Computed band gaps for crystals of space group P-3m1

Calculated values, WC in Elk 10.4.9: band gaps for 9 crystals of space group P-3m1, one row per crystal. Before these runs, the structures were relaxed with PBEsol. The mean atomic mass is fixed by the formula, so it is not part of the calculated results. I expect these WC band gaps to be on the low side compared with measurements.

| crystal | band gap (eV) | mean atomic mass (u) |
|---|---|---|
| K2AgBr3 | 2.38 | 71.0 |
| GaIn2As3 | 0.00 | 87.4 |
| BaCaLi2As2 | 0.51 | 56.9 |
| K2AgCl3 | 2.71 | 48.7 |
| Sc3RhRu2 | 0.00 | 73.3 |
| Cd6SeS5 | 0.00 | 76.1 |
| K2AgI3 | 2.40 | 94.5 |
| Lu2SeO2 | 1.88 | 92.2 |
| Sc2GaInO6 | 2.17 | 37.0 |

In these crystals the mean atomic mass and the band gap look unrelated.